## Electron affinity and minimum direct gap of sheets that contain selenium

The following table collects electron affinity and minimum direct gap for 8 sheets that contain selenium. These are calculated values, obtained with r2SCAN using the unnamed plane-wave code. Before these calculations, the structures had been relaxed with another method, PBE+D3(BJ).

```
crystal            form  electron affinity (eV)  minimum direct gap (eV)
PtSe2      single layer                   4.377                     1.81
In2SeS         2 layers                   4.625                     1.68
Sb2TeSeS       3 layers                   4.706                     0.68
TiPtSnSe6      3 layers                   4.973                     0.74
Hf2Se3S        3 layers                   5.119                     0.82
ZrSe3          2 layers                   5.259                     0.61
HfSe2          2 layers                   5.578                     1.37
GeSeS      single layer                   5.827                     0.37
```

The minimum direct gap and the electron affinity tend to move in opposite directions: where the minimum direct gap is larger, the electron affinity is mostly smaller. The tendency is not without exceptions. Compare HfSe2 with Sb2TeSeS: the minimum direct gap of HfSe2, 1.37 eV, is larger than the 0.68 eV of Sb2TeSeS, and yet the electron affinity of HfSe2, 5.578 eV, is larger than that of Sb2TeSeS, 4.706 eV.